## A table of electron affinity, ionisation energy and band gap for films with (10-10) faces

The table below lists the electron affinity, ionisation energy and band gap of 11 films with (10-10) faces. All values were calculated with HSE06@PBE using GPAW. The crystal structures were relaxed beforehand with PBE, a different method from the one used for these values.

| crystal | crystal structure | film | electron affinity (eV) | ionisation energy (eV) | band gap (eV) |
|---|---|---|---|---|---|
| BaLiBi(10-10) | P-62m | 7.3 Å | 2.192 | 3.048 | 0.855 |
| SiGe3(10-10) | P6_3mc | 13.9 Å, H-capped | 3.474 | 4.697 | 1.223 |
| Mg2Zn3SnSe3S3(10-10) | P31m | 18.1 Å | 3.268 | 5.199 | 1.931 |
| MgS(10-10) | P6_3mc | 3.5 Å | 3.369 | 5.448 | 2.078 |
| SiC(10-10) | wurtzite | 8.0 Å, H-capped | 1.582 | 5.569 | 3.987 |
| HgSe(10-10) | P3_221 | 12.4 Å | 4.260 | 6.367 | 2.107 |
| Zn3CdO4(10-10) | – | 11 Å, Cd at the surface | 4.534 | 6.518 | 1.984 |
| AlN(10-10) | wurtzite | 13.6 Å | 2.632 | 6.565 | 3.933 |
| ZnO(10-10) | wurtzite | 14.2 Å | 4.912 | 7.356 | 2.445 |
| Li4BrCl3(10-10) | – | 14 Å, Br at the surface | 1.765 | 7.676 | 5.911 |
| SiO2(10-10) | P3_121 | 11.6 Å | 4.497 | 8.795 | 4.298 |

Crystals with a larger band gap tend to have a higher ionisation energy as well. SiC(10-10) and Zn3CdO4(10-10) are one example that goes against this tendency. SiC(10-10) has the larger band gap (3.987 eV against 1.984 eV), but its ionisation energy is lower: 5.569 eV against 6.518 eV. The band gap of Li4BrCl3(10-10), 5.911 eV, is the largest in the table, while that of BaLiBi(10-10), 0.855 eV, is the smallest.